Overview of the maximum atomic spin moments of crystals that contain nickel

Using FLEUR with PBEsol, I obtained the maximum atomic spin moments of 14 crystals that contain nickel, listed in the table below. Before these calculations, I relaxed all structures with PBE. Note on the mean atomic mass: it follows from the formula and does not depend on the calculations.

| crystal | structure | mean atomic mass (u) | max. spin moment of an atom (μB) |
|---|---|---|---|
| FeNiO2 | C2/m | 37 | 3.4 |
| FeNi3Si2 | P-3m1 | 48 | 0.9 |
| CdNiO2 | P4/mmm | 51 | 1.4 |
| Mn6FeNi7 | P4/mmm | 57 | 3.5 |
| MnFe2CoNi2 | P2/m | 57 | 3.1 |
| Mn2Co3Ni3 | P-4m2 | 58 | 2.8 |
| MnNi4 | I4/mmm | 58 | 3.0 |
| FeNi5 | P-3m1 | 58 | 2.5 |
| CoNi2Cu | Cmmm | 60 | 1.7 |
| Fe2CoNiPd2 | Amm2 | 74 | 3.0 |
| Fe5NiRh4 | P4/m | 75 | 3.2 |
| Fe2Ni4CuPt | P2/m | 76 | 2.8 |
| FeNi2Pt3 | Pmmm | 126 | 3.0 |
| Ni3Au5 | P4mm | 145 | 0.5 |

In this table I see no clear relation between the maximum atomic spin moment and the mean atomic mass. Mn6FeNi7 has the largest maximum atomic spin moment in the table, at 3.5 μB, while the smallest maximum atomic spin moment, 0.5 μB, belongs to Ni3Au5. The mean maximum atomic spin moment is 2.8 μB among the 9 crystals that contain iron and 1.9 μB among the others.